Ionisation energy and minimum direct gap of sheets that contain tin

Below are r2SCAN values of ionisation energy and minimum direct gap for 11 sheets that contain tin, obtained with VASP. All crystal structures had been relaxed with PBE+D3(BJ) prior to these calculations.

```
crystal                              form  ionisation energy (eV)  minimum direct gap (eV)
SnO                          single layer                     5.7                      3.7
SnS2       turned 180°, S over a deeper S                     7.0                      2.0
HfSn2S6                      single layer                     6.9                      1.9
GeSnS4                       single layer                     6.8                      1.5
ZrSnSe3S                     single layer                     6.3                      1.3
SnSeS                            3 layers                     6.5                      1.3
SnSe2                            3 layers                     6.2                      1.2
TiSn2S6                          2 layers                     6.7                      1.2
ZrSnS4                           4 layers                     6.8                      1.1
Hf2TiSnS8                    single layer                     6.7                      1.1
GeSn2Se6                         2 layers                     6.1                      0.8
```

Minimum direct gap and ionisation energy show no clear relation in this table.